Point defects in crystals that contain germanium: outward shift of the neighbours and maximum shift of a host atom

The values in this table are calculated outward shift of the neighbours and maximum shift of a host atom for 10 point defects in crystals that contain germanium, obtained with Tersoff as implemented in LAMMPS.

```
crystal  crystal structure                                                                                 defect  mean outward shift of neighbours (Å)  max. shift of a host atom (Å)
SiGe3                 P3m1                                             Ge vacancy (site 5 of 9), cell of 35 atoms                                  -0.6                          2.546
Si3Ge                  R3m  Si vacancy (next to 4 Si), +1.5% biaxial strain in the (0001) plane, cell of 27 atoms                                  -0.6                          2.524
Si5Ge2                R-3m                                   Ge vacancy (next to 1 Ge and 3 Si), cell of 41 atoms                                  -0.1                          0.633
Si5Ge                 Imm2                                            Si vacancy (next to 4 Si), cell of 29 atoms                                  -0.1                          0.589
SiGe2                 P3m1                                      Si-on-Ge antisite (site 8 of 8), cell of 36 atoms                                   0.0                          0.037
Si7Ge3                 R3m                                      Ge-on-Si antisite (site 2 of 7), cell of 40 atoms                                   0.0                          0.039
Si5Ge9                 R3m                                      Ge-on-Si antisite (site 2 of 5), cell of 42 atoms                                   0.0                          0.037
Si7Ge                   Cm                                      Ge-on-Si antisite (site 3 of 7), cell of 32 atoms                                   0.0                          0.035
Si9Ge                   Cm                                      Ge-on-Si antisite (site 7 of 9), cell of 30 atoms                                   0.0                          0.036
Ge                P6_3/mmc                                             Ge vacancy (site 2 of 2), cell of 31 atoms                                   0.1                          0.113
```

At 2.546 Å, the maximum shift of a host atom of the Ge vacancy in SiGe3 is the largest in the table. The smallest is that of the Ge-on-Si antisite in Si7Ge, at 0.035 Å. The maximum shift of a host atom and the outward shift of the neighbours tend to move in opposite directions: a larger maximum shift of a host atom usually goes with a smaller outward shift of the neighbours. Compare the Ge vacancy in Ge and the Ge-on-Si antisite in Si7Ge: the maximum shift of a host atom is 0.113 Å for the Ge vacancy in Ge and 0.035 Å for the Ge-on-Si antisite in Si7Ge, while the outward shift of the neighbours is 0.1 Å and 0.0 Å. So the crystal with the larger maximum shift of a host atom here has the larger outward shift of the neighbours.